# Results for crystals of space group P4/mmm: density of states near the Fermi level and Fermi velocity

For 16 crystals of space group P4/mmm, density of states near the Fermi level and Fermi velocity were calculated with revPBE using Elk. The results are given below. All structures were first relaxed with PBEsol and then used as input. Mean atomic masses are derived from the formulas, not from the calculations.

```
crystal,DOS within 0.2 eV of the Fermi level (states/eV per atom),mean atomic mass (u),mean Fermi velocity (×10⁵ m/s)
FeNi,0.6,57.27,4.72
Zr2PC,0.3,56.36,7.09
TiNbAsC,0.5,56.93,5.47
TiNbPC,0.5,45.94,5.96
Nb2CN,0.4,52.96,8.31
TiNbCN,0.4,41.70,7.19
NbRu,1.2,96.99,4.67
Nb2CuRu,0.8,87.61,3.32
Ta2CN,0.4,96.98,9.67
Al2NiCu,0.2,44.05,9.25
Al2CuRu,0.3,54.64,6.50
Zr2CO,0.4,52.61,7.46
Zr2BC,0.4,51.32,6.84
Zr2CN,0.2,52.12,8.05
Al2Ir,0.3,82.06,8.61
Ti2CuRu,0.9,65.09,2.72
```

The Fermi velocity ranges from 2.72 ×10⁵ m/s for Ti2CuRu to 9.67 ×10⁵ m/s for Ta2CN. Density of states near the Fermi level and Fermi velocity tend to move in opposite directions here. Crystals with a higher density of states near the Fermi level mostly show a lower Fermi velocity. Compared with Zr2PC, Nb2CN has a higher density of states near the Fermi level (0.4 states/eV per atom against 0.3 states/eV per atom) but a higher Fermi velocity (8.31 ×10⁵ m/s against 7.09 ×10⁵ m/s), contrary to the tendency. Likewise, Ta2CN has a higher density of states near the Fermi level than Al2CuRu (0.4 states/eV per atom against 0.3 states/eV per atom) and yet a Fermi velocity that is higher (9.67 ×10⁵ m/s against 6.50 ×10⁵ m/s).